The 9 point defects in crystals that contain aluminium in the table were treated with MACE-MPA-0 in MACE 0.3.16, and their outward shift of the neighbours, maximum shift of a host atom and defect formation energy are given as calculated.

```
crystal    crystal structure                                              defect  mean outward shift of neighbours (Å)  max. shift of a host atom (Å)  defect formation energy (eV)
Al5InP6                 P3m1           P vacancy (site 5 of 6), cell of 47 atoms                                −0.267                            0.4                          3.60
AlIn4AsP4                R3m    P-on-In antisite (site 4 of 4), cell of 30 atoms                                −0.191                            0.2                          1.60
AlGaO3                  C2/m           O vacancy (4-fold site), cell of 29 atoms                                −0.114                            0.8                          5.16
TiAl5Co               P4/mmm  Co-on-Al antisite (11-fold site), cell of 28 atoms                                −0.071                            0.3                          0.38
AlGa2N3               P6_3mc          N vacancy (next to 4 Ga), cell of 47 atoms                                −0.070                            0.1                          3.41
Al4W                      Cm    W-on-Al antisite (site 6 of 7), cell of 30 atoms                                −0.031                            0.2                          0.79
Ta6AlSiC4              P-6m2          Ta vacancy (site 2 of 3), cell of 47 atoms                                 0.016                            0.1                          3.62
MgAlAg2              Heusler                 Ag-on-Mg antisite, cell of 32 atoms                                 0.026                            0.0                          0.57
Sc5AlN6                 P2/m           N vacancy (site 3 of 4), cell of 23 atoms                                 0.082                            0.2                          3.41
```

At the top of the outward shift of the neighbours scale stands the N vacancy in Sc5AlN6 with 0.082 Å, at the bottom the P vacancy in Al5InP6 with −0.267 Å. Ordered by maximum shift of a host atom, the crystals fall roughly into the reverse order of outward shift of the neighbours. One departure from this trend concerns the N vacancy in Sc5AlN6 and the N vacancy in AlGa2N3. Although the maximum shift of a host atom of the N vacancy in Sc5AlN6 is larger (0.2 Å versus 0.1 Å), its outward shift of the neighbours is larger (0.082 Å versus −0.070 Å). Another counterexample concerns the Co-on-Al antisite in TiAl5Co and the P-on-In antisite in AlIn4AsP4. Although the Co-on-Al antisite in TiAl5Co has the larger maximum shift of a host atom of the two (0.3 Å versus 0.2 Å), its outward shift of the neighbours is larger (−0.071 Å versus −0.191 Å). Each defect is neutral, and its energy counts atoms as exchanged with the pure elements.